### Calculated electron affinity and mean nearest-neighbour distance of films with (010) faces

In this section we turn to 8 films with (010) faces, whose electron affinity and mean nearest-neighbour distance were calculated with PBEsol using GPAW and are set out in the table below.

```
crystal        crystal structure                    film  electron affinity (eV)  mean nearest-neighbour distance (Å)
NaNO2(010)                  Imm2                  13.6 Å                    4.25                                 1.54
V2O5(010)                   Pmmn                  11.5 Å                    5.47                                 1.69
Y2Si2O7(010)              P2_1/c                  10.8 Å                    2.33                                 1.74
HfSnO4(010)                    –  10 Å, O at the surface                    5.65                                 2.02
BiF3(010)                   Pnma                   3.6 Å                    4.01                                 2.18
Ga2SeS2(010)                  Cc                  13.1 Å                    4.61                                 2.31
CrCdTe2(010)                 R3m                   4.5 Å                    4.17                                 2.68
CdHg2Te3(010)               Imm2                   6.9 Å                    4.06                                 2.77
```

The electron affinities range from 2.33 eV for Y2Si2O7(010) up to 5.65 eV for HfSnO4(010). No clear connection between the mean nearest-neighbour distance and the electron affinity can be made out in this table.